# Fermi velocity and density of states near the Fermi level for a set of crystals with the bcc structure

We calculated the Fermi velocity and density of states near the Fermi level of 6 crystals with the bcc structure with TPSS. The runs were done in Quantum ESPRESSO 7.5. The table shows the results. The structures come from an earlier relaxation with r2SCAN.

| crystal | mean Fermi velocity (×10⁵ m/s) | DOS within 0.2 eV of the Fermi level (states/eV per atom) |
|---|---|---|
| Nb | 5.53 | 1.55 |
| W | 7.91 | 0.46 |
| Ti | 2.92 | 2.30 |
| Pt | 6.96 | 0.95 |
| Ta | 5.89 | 1.35 |
| Mo | 7.86 | 0.61 |

The largest value of the density of states near the Fermi level is 2.30 states/eV per atom, for Ti. The smallest is 0.46 states/eV per atom, for W. Ranking the crystals by the Fermi velocity gives the ranking by the density of states near the Fermi level, turned around.